For 10 aluminium vacancies, the outward shift of the neighbours and maximum shift of a host atom were calculated with CP2K at the PBE level. The results are given in the table.

```
crystal    crystal structure                                                 defect  mean outward shift of neighbours (Å)  max. shift of a host atom (Å)
Al5As2PN2                R3m             Al vacancy (site 5 of 5), cell of 29 atoms                                 -0.31                           0.33
Al3Ni                   Cmmm  Al vacancy (next to 10 Al and 2 Ni), cell of 31 atoms                                 -0.05                           0.20
SrAl4                 I4/mmm             Al vacancy (4-fold site), cell of 24 atoms                                 -0.21                           0.21
Al6PN5                  P3m1             Al vacancy (site 1 of 6), cell of 35 atoms                                  0.43                           0.55
ScAlSb2                  R3m                           Al vacancy, cell of 27 atoms                                 -0.08                           0.59
Al3SbAs2                P3m1            Al vacancy (next to 4 As), cell of 23 atoms                                 -0.14                           0.17
Al4AsP3                P-43m                           Al vacancy, cell of 31 atoms                                 -0.05                           0.26
TiAl4Cu                 Cmmm             Al vacancy (site 3 of 5), cell of 23 atoms                                 -0.02                           0.19
TiNb2Al9                C2/m             Al vacancy (site 2 of 5), cell of 35 atoms                                 -0.06                           0.16
Al2SbP                   R3m    Al vacancy (next to 1 P and 3 Sb), cell of 27 atoms                                 -0.32                           0.42
```

No clear relation between the outward shift of the neighbours and the maximum shift of a host atom is apparent in this table. Among the crystals listed, the outward shift of the neighbours is largest for the Al vacancy in Al6PN5, at 0.43 Å, and smallest for the Al vacancy in Al2SbP, at -0.32 Å.